A table of density and mean nearest-neighbour distance for crystals of four elements

In this example we computed the density and mean nearest-neighbour distance of 8 crystals of four elements. Every calculation used PBE and was run in Quantum ESPRESSO.

| crystal | structure | density (g/cm³) | mean nearest-neighbour distance (Å) |
|---|---|---|---|
| Y4BrCl3O4 | I4mm | 4.0 | 2.5181 |
| BaSrPb2O6 | P4/mmm | 7.5 | 2.3335 |
| LuYSc2O6 | P4/mmm | 5.9 | 2.1620 |
| ScPb2BiO6 | Amm2 | 8.4 | 2.1461 |
| Sr2Hf2Pb2Bi | Cc | 8.9 | 3.0567 |
| ScCo6AsP3 | P-6m2 | 7.2 | 2.2928 |
| TiMoSiGe | P3m1 | 6.5 | 2.5912 |
| Ba2IBrF2 | P4mm | 5.0 | 2.9685 |

Looking down the mean nearest-neighbour distance column, we found the largest value for Sr2Hf2Pb2Bi (3.0567 Å) and the smallest for ScPb2BiO6 (2.1461 Å). Sorting the crystals by density did not put the mean nearest-neighbour distance in any clear order.